### Comparing formation energy, band gap and mean nearest-neighbour distance across crystals of four elements

The formation energy, band gap and mean nearest-neighbour distance shown below were not measured but calculated, with PBEsol in VASP 6.6.1, for 11 crystals of four elements.

```json
[
  {"crystal": "ScAlCO (R-3m)", "formation energy (eV/atom)": -1.77, "band gap (eV)": 0.32, "mean nearest-neighbour distance (Å)": 1.9887},
  {"crystal": "Zn3HgTe2Se2 (P3m1)", "formation energy (eV/atom)": -0.39, "band gap (eV)": 0.00, "mean nearest-neighbour distance (Å)": 2.5396},
  {"crystal": "Sr3ZrHf2O9 (P4/mmm)", "formation energy (eV/atom)": -3.44, "band gap (eV)": 3.45, "mean nearest-neighbour distance (Å)": 2.2201},
  {"crystal": "BaCaZr2O6 (Pm)", "formation energy (eV/atom)": -3.34, "band gap (eV)": 3.07, "mean nearest-neighbour distance (Å)": 2.1514},
  {"crystal": "Al2GaInSe6 (Pm)", "formation energy (eV/atom)": -0.63, "band gap (eV)": 0.76, "mean nearest-neighbour distance (Å)": 2.3988},
  {"crystal": "ZnCd2HgS4 (P1)", "formation energy (eV/atom)": -0.54, "band gap (eV)": 0.74, "mean nearest-neighbour distance (Å)": 2.4237},
  {"crystal": "NiCu2Ag3Bi2 (R3m)", "formation energy (eV/atom)": 0.20, "band gap (eV)": 0.00, "mean nearest-neighbour distance (Å)": 2.7216},
  {"crystal": "Na2BeSnSe4 (I-42m)", "formation energy (eV/atom)": -0.68, "band gap (eV)": 0.30, "mean nearest-neighbour distance (Å)": 2.4332},
  {"crystal": "SrZr2PbO6 (Cmmm)", "formation energy (eV/atom)": -2.98, "band gap (eV)": 2.96, "mean nearest-neighbour distance (Å)": 2.1942},
  {"crystal": "YAlIn2N4 (P3m1)", "formation energy (eV/atom)": -0.66, "band gap (eV)": 0.78, "mean nearest-neighbour distance (Å)": 2.0703},
  {"crystal": "Cd2Hg2Te3Se (Pmmm)", "formation energy (eV/atom)": -0.17, "band gap (eV)": 0.00, "mean nearest-neighbour distance (Å)": 2.9271}
]
```

If we separate the crystals that contain zirconium from the others, we find a mean band gap of 3.16 eV for these 3 and 0.36 eV for the remaining ones. The formation energy and the band gap generally move in opposite directions here: where the formation energy is higher, the band gap is usually smaller. An exception can be found in Al2GaInSe6 and ScAlCO. With -0.63 eV/atom, Al2GaInSe6 has a higher formation energy than ScAlCO with -1.77 eV/atom, yet its band gap (0.76 eV) is larger than the band gap of ScAlCO (0.32 eV). We see the same kind of exception when we compare ZnCd2HgS4 with Na2BeSnSe4. The formation energy of ZnCd2HgS4 is higher, -0.54 eV/atom rather than -0.68 eV/atom, but its band gap is larger, with 0.74 eV for ZnCd2HgS4 and 0.30 eV for Na2BeSnSe4.